For 15 crystals that contain titanium I calculated the Poisson's ratio, formation energy and density of states near the Fermi level with PBEsol, using VASP, and the following table sets out the results.

| crystal | structure | Poisson's ratio | formation energy (eV/atom) | DOS within 0.2 eV of the Fermi level (states/eV per atom) |
|---|---|---|---|---|
| ScTiN2 | P4/mmm | 0.1980 | −2.00 | 0.3 |
| LuTiN2 | P4/mmm | 0.1990 | −1.86 | 0.3 |
| TiMoN | P3m1 | 0.2717 | −1.00 | 0.4 |
| Ti2CO | R-3m | 0.2465 | −1.90 | 0.4 |
| TiNbSi4 | Amm2 | 0.2289 | −0.59 | 0.4 |
| TiCo2Sn | Heusler | 0.3043 | −0.43 | 0.4 |
| BaNaTi2O6 | P4/mmm | 0.2543 | −2.78 | 0.5 |
| Ti3Co4Pt | R-3m | 0.3605 | −0.49 | 0.7 |
| ZrTiS2 | P4mm | 0.3006 | −1.49 | 0.8 |
| TiMoN | I4_1md | 0.2993 | −0.98 | 0.8 |
| Ti3Hg | Pm-3n | 0.2568 | −0.20 | 0.8 |
| Ti2N | P-31m | 0.2892 | −1.42 | 0.8 |
| Ti3AlCu2 | P4/mmm | 0.3185 | −0.18 | 1.0 |
| TiAlIrW | F-43m | 0.3333 | −0.35 | 1.0 |
| TiMo | CsCl type | 0.4635 | −0.05 | 1.7 |

The Poisson's ratio ranges from 0.1980 for ScTiN2 up to 0.4635 for TiMo. As a rough rule, the higher the density of states near the Fermi level, the higher the Poisson's ratio, with some exceptions. Compare Ti3Hg and TiCo2Sn. The density of states near the Fermi level is 0.8 states/eV per atom for Ti3Hg and 0.4 states/eV per atom for TiCo2Sn, the Poisson's ratio 0.2568 and 0.3043. Here the crystal with the higher density of states near the Fermi level has the lower Poisson's ratio, contrary to the trend. Among the 3 crystals that contain molybdenum, the Poisson's ratio averages 0.3448. Among the others it averages 0.2742.